# Density, volume per atom and formation energy of crystals that contain palladium from calculation

Calculations with SevenNet-l3i5 in SevenNet supply the density, volume per atom and formation energy of 15 crystals that contain palladium, and the table collects the results. While the other values are calculated, the mean atomic mass simply follows from the chemical formula of each crystal.

```
crystal,structure,density (g/cm³),volume per atom (Å³),formation energy (eV/atom),mean atomic mass (u)
CePdBi,half-Heusler,9.321,27.050,-0.8514,152
YPdBi,half-Heusler,8.772,25.513,-0.9484,135
BaLaPd4As4,C2/m,7.928,20.978,-0.8488,100
SrPd2As2,P4/nmm,7.285,20.529,-0.7884,90
LuPd2Sn,Heusler,11.084,18.971,-0.8968,127
AuPd,R-3m,15.022,16.769,-0.0710,152
Pd7Si2Ge2,P3m1,8.935,15.989,-0.4503,86
PdSi,Pnma,7.376,15.141,-0.5423,67
Pd4Pt2Si3,Amm2,11.337,14.649,-0.7067,100
NiPd2RuGe2,P-6m2,10.206,14.043,-0.2496,86
MnCoCu3Pd3,Pmm2,9.484,13.652,-0.0501,78
VNi2Pd3Si3,Amm2,7.946,13.279,-0.5445,64
FeCoNiPd,Pmmm,9.456,12.288,0.0020,70
Li2Pd3SO8,R-3m,5.048,11.588,-0.7826,35
NiPdB,Pmn2_1,8.547,11.393,-0.1758,59
```

Of all the crystals in the table, FeCoNiPd has the highest formation energy, at 0.0020 eV/atom, whereas YPdBi has the lowest formation energy, at -0.9484 eV/atom. A general trend links the two properties, in that a higher formation energy usually comes with a smaller volume per atom. A counterexample is provided by AuPd, whose formation energy of -0.0710 eV/atom is higher than the -0.7826 eV/atom of Li2Pd3SO8, while its volume per atom (16.769 Å³) is nevertheless larger than the 11.588 Å³ of Li2Pd3SO8. Although SrPd2As2 and Li2Pd3SO8 hardly differ in formation energy (-0.7884 eV/atom and -0.7826 eV/atom), they are clearly apart in volume per atom, the values being 20.529 Å³ for SrPd2As2 and 11.588 Å³ for Li2Pd3SO8.